**Calculated formation energy and mean nearest-neighbour distance for crystals of space group P6_3mc**

Calculated values of formation energy and mean nearest-neighbour distance are given for 8 crystals of space group P6_3mc. The calculations used MACE-MPA-0+D3(BJ) in MACE 0.3.16.

| crystal | formation energy (eV/atom) | mean nearest-neighbour distance (Å) |
|---|---|---|
| In3AsP2 | -0.1779 | 2.574 |
| ZnHgS2 | -0.5047 | 2.388 |
| HfSiC2 | 0.0605 | 1.973 |
| TiSiC2 | -0.0706 | 1.914 |
| TiSnO4 | -2.2415 | 1.833 |
| TiGeO4 | -2.3985 | 1.753 |
| TiSiO4 | -2.9824 | 1.654 |
| TiCO4 | -2.0293 | 1.441 |

HfSiC2 has the highest formation energy (0.0605 eV/atom), while TiSiO4 has the lowest formation energy (-2.9824 eV/atom). On the whole, the formation energy rises with the mean nearest-neighbour distance. Compare In3AsP2 with HfSiC2: the mean nearest-neighbour distance is 2.574 Å against 1.973 Å, so larger for In3AsP2, while the formation energy of In3AsP2 is lower, -0.1779 eV/atom against 0.0605 eV/atom. The mean formation energy is -2.4129 eV/atom over the 4 crystals that contain oxygen and -0.1732 eV/atom over the remainder. The formation energy shows no steady trend down the group: TiCO4 -2.0293 eV/atom, TiSiO4 -2.9824 eV/atom, TiGeO4 -2.3985 eV/atom, TiSnO4 -2.2415 eV/atom.